Computed effective hole mass and band gap for a set of crystals of three elements

The table below summarises the effective hole mass and band gap of 7 crystals of three elements. All values were obtained from r2SCAN+rVV10 calculations performed in VASP 6.6.1. The geometries used here were obtained from earlier relaxations with r2SCAN+D3(BJ).

| crystal | hole mass (mₑ) | band gap (eV) |
|---|---|---|
| SnSeS (C2/m) | 0.489 | 1.1 |
| Be4I5Br3 (P1) | 2.889 | 4.7 |
| Be2BrCl3 (Cm) | 3.491 | 6.6 |
| C8NCl4 (P-1) | 5.463 | 1.2 |
| WMoS4 (Pmmn) | 0.695 | 1.0 |
| ZrHf4Se10 (C2/m) | 0.542 | 0.7 |
| GaTlS2 (P-6m2) | 0.344 | 0.7 |

Averaged over the 3 crystals that contain sulfur, the band gap is 0.9 eV. For the other crystals the mean is 3.3 eV. On the whole, the data show a positive tendency, with a larger effective hole mass mostly found alongside a larger band gap. SnSeS and WMoS4 run counter to this tendency. The band gap of SnSeS (1.1 eV) exceeds that of WMoS4 (1.0 eV), whereas the effective hole mass of SnSeS (0.489 mₑ) is smaller than that of WMoS4 (0.695 mₑ).